### Net spin moment per atom and mean nearest-neighbour distance computed for crystals that contain tin

This table lists the net spin moment per atom and mean nearest-neighbour distance of 7 crystals that contain tin, calculated with PBE in VASP 6.6.1. Unlike the other columns, the mean atomic mass is obtained from the formula alone.

| crystal | structure | net moment per atom (μB) | mean atomic mass (u) | mean nearest-neighbour distance (Å) |
|---|---|---|---|---|
| CuSnO3 | C2/m | 0.199 | 46.05 | 1.99 |
| Sr3Ru2SnO9 | P4/mmm | 0.274 | 48.51 | 2.16 |
| Co2Ag3PdSn2 | Pm | 0.383 | 98.16 | 2.68 |
| CeCo2GeSn | I4mm | 0.246 | 89.87 | 2.52 |
| La2MnFeSn2 | P-4m2 | 1.020 | 104.34 | 2.90 |
| YMn6Si3Ge2Sn | P-6m2 | 0.878 | 58.98 | 2.54 |
| LaFePtSn2 | I-4m2 | 0.519 | 125.45 | 2.81 |

In general, a larger mean nearest-neighbour distance is accompanied by a higher mean atomic mass, with some exceptions. La2MnFeSn2 and LaFePtSn2 run against the tendency: with a mean nearest-neighbour distance of 2.90 Å against 2.81 Å, La2MnFeSn2 has the larger mean nearest-neighbour distance, whereas its mean atomic mass, 104.34 u against 125.45 u, is lower. Within the table, the mean nearest-neighbour distance is largest for La2MnFeSn2, at 2.90 Å, and smallest for CuSnO3, at 1.99 Å.

These calculations do not indicate which of the crystals can actually be made. Some of the entries exist only on paper.